For 14 crystals that contain bromine, VASP 6.6.1 calculations at the PBEsol level give the effective hole mass and effective electron mass shown below.

| crystal | structure | hole mass (mₑ) | electron mass (mₑ) |
|---|---|---|---|
| Cs2SnPbI5Br | Pmmm | 0.06 | 0.12 |
| Ag3IBr2 | I4/mmm | 0.38 | 0.18 |
| Cu4BrCl3 | P-43m | 0.61 | 0.18 |
| CsPbIBr2 | Imma | 0.13 | 0.20 |
| CsSnIBrCl | Pmm2 | 0.16 | 0.27 |
| Cs3I2Br | Cmmm | 0.87 | 0.29 |
| CsMgBr3 | P6_3/mmc | 1.26 | 0.29 |
| Rb4Br3Cl | Im-3m | 1.06 | 0.32 |
| Na2BrCl | P4/mmm | 1.07 | 0.34 |
| Na2LiBr2Cl | P3m1 | 1.00 | 0.35 |
| CsMgBr3 | R-3m | 1.16 | 0.35 |
| K3LiBr4 | Pm-3m | 1.16 | 0.40 |
| Al2PBr | Pmn2_1 | 1.28 | 0.93 |
| Na8Tl2Br2Cl7F | Pm | 1.23 | 1.10 |

The largest effective electron mass belongs to Na8Tl2Br2Cl7F (1.10 mₑ), the smallest to Cs2SnPbI5Br (0.12 mₑ). Crystals with a larger effective electron mass mostly have a larger effective hole mass as well. Against this tendency, the effective electron mass of Na2LiBr2Cl exceeds that of CsMgBr3 (P6_3/mmc) (0.35 mₑ against 0.29 mₑ), while its effective hole mass is smaller: 1.00 mₑ against 1.26 mₑ. The tendency also fails for CsSnIBrCl and Cu4BrCl3. Although the effective electron mass of CsSnIBrCl is larger (0.27 mₑ against 0.18 mₑ), its effective hole mass is smaller (0.16 mₑ against 0.61 mₑ). For the 3 crystals that contain sodium, the mean effective electron mass comes to 0.60 mₑ. The remaining crystals give 0.32 mₑ.